Results of a calculation of band gap on the k-point mesh, maximum atomic spin moment and formation energy for crystals of space group P2_1/m

In a series of VASP calculations with PBE+U, the band gap on the k-point mesh, maximum atomic spin moment and formation energy were determined for 18 crystals of space group P2_1/m, and the table summarizes the outcome. A gap below 0.1 eV counts as zero.

```
crystal,gap on the k-point mesh (eV),max. spin moment of an atom (μB),formation energy (eV/atom)
KGdBeF6,7.2,6.8,-3.88
KNaMn2F6,3.9,4.7,-3.00
Rb2VTlO4,3.4,0.0,-2.10
KMnBeF6,2.6,3.9,-3.10
SrVF7,2.4,0.0,-3.25
LiMn2AgF6,2.4,4.7,-2.63
Na4Li2NiO4,2.1,1.8,-1.54
SrEuSiS4,2.0,6.7,-1.85
Li2Ti2VO7,1.9,1.0,-2.98
NaV3O8,1.9,0.0,-2.35
Li3CoP2O8,1.3,3.1,-2.48
VCuP2O8,0.6,1.1,-2.33
MnNiP2O8,0.3,3.4,-2.21
CrCuO2F2,0.2,2.2,-1.87
EuTiB3,0.0,6.7,-0.43
Ni2P3O10,0.0,1.9,-2.21
EuMoB3,0.0,6.7,-0.33
Mn3PtO7,0.0,3.8,-1.42
```

The 3 crystals that contain potassium have a mean band gap on the k-point mesh of 4.6 eV, while the remaining crystals average 1.2 eV. Crystals with a larger band gap on the k-point mesh tend to have a lower formation energy, although the trend is not strict. An exception to the trend appears when Rb2VTlO4 is compared with Li2Ti2VO7. The band gap on the k-point mesh of Rb2VTlO4, 3.4 eV, is larger than that of Li2Ti2VO7, 1.9 eV, and still its formation energy is higher, -2.10 eV/atom against -2.98 eV/atom.

It should be kept in mind that such calculations cannot tell whether each of these crystals can be made, and several are known only on paper.